## Computed minimum direct gaps: crystals that contain aluminium

For 12 crystals that contain aluminium, minimum direct gaps were calculated with LDA, using CP2K. All geometries come from an earlier relaxation with r2SCAN. Unlike the other columns, mean atomic mass needs no calculation beyond the formula.

```
crystal            mean atomic mass (u)  minimum direct gap (eV)
ScAl2B5N8 (Cm)                       17                     2.65
InAlN2 (P3m1)                        42                     0.66
Sc3Al3In2N8 (Cm)                     35                     1.77
YSc2Al2N5 (C2/m)                     30                     1.05
ScAlN2 (P3m1)                        25                     3.09
Al3In2B3N8 (Pm)                      28                     2.03
Al4SbAs3 (Cm)                        57                     1.01
GaAlP2 (P3m1)                        40                     1.55
Al2In3As5 (Cm)                       77                     0.27
Sc2AlBiO6 (P-6m2)                    42                     1.92
AlPO4 (P6_422)                       20                     5.49
Al2Ga3N5 (Imm2)                      33                     2.51
```

AlPO4 has the largest minimum direct gap in the table, 5.49 eV, and Al2In3As5 the smallest, 0.27 eV. Crystals with a larger minimum direct gap mostly have a lower mean atomic mass.

Compare Sc2AlBiO6 and YSc2Al2N5: the minimum direct gap is larger for Sc2AlBiO6 (1.92 eV, against 1.05 eV), but the mean atomic mass is higher (42 u, against 30 u). The 4 crystals that contain indium have a mean minimum direct gap of 1.18 eV, the others one of 2.41 eV.